The following table holds calculated values of the maximum atomic spin moment, formation energy and mean nearest-neighbour distance for 12 crystals of four elements. The calculations were done with rev-vdW-DF2 in VASP.

```
crystal	structure	max. spin moment of an atom (μB)	formation energy (eV/atom)	mean nearest-neighbour distance (Å)
AlFeCl2O2	Pmm2	3.40	-1.807	2.04
CrFeBr3F3	R3	3.81	-1.547	2.16
NiSnCl2O2	Pmm2	1.50	-1.141	2.18
MnSnP2S6	C2	4.20	-0.436	2.19
CrRuBr3Cl3	R3	2.83	-0.859	2.41
VMoSe3S	P3m1	0.82	-0.781	2.47
Zr2HfVS8	P3m1	1.15	-1.491	2.51
TiMo3Te3S5	P3m1	0.21	-0.743	2.54
VSn3SeS7	P3m1	1.24	-0.546	2.55
VMo3Te3Se5	P3m1	0.79	-0.513	2.58
FeSbTe2S2	P-6m2	1.39	-0.043	2.78
Lu2MnGeTe5	P3m1	4.19	-0.705	2.93
```

The formation energy is highest for FeSbTe2S2 (−0.043 eV/atom) and lowest for AlFeCl2O2 (−1.807 eV/atom). Where the formation energy is higher, the mean nearest-neighbour distance is mostly larger too.

Against this tendency, MnSnP2S6 has a higher formation energy than TiMo3Te3S5 (−0.436 eV/atom against −0.743 eV/atom) and still a smaller mean nearest-neighbour distance (2.19 Å against 2.54 Å). Another case of this kind is given by CrRuBr3Cl3 and Zr2HfVS8. The formation energy of CrRuBr3Cl3 is higher, at −0.859 eV/atom against −1.491 eV/atom, but the mean nearest-neighbour distance of CrRuBr3Cl3 is smaller, with 2.41 Å compared with 2.51 Å for Zr2HfVS8. The mean formation energy is −0.501 eV/atom among the 4 crystals that contain tellurium and −1.076 eV/atom among the others.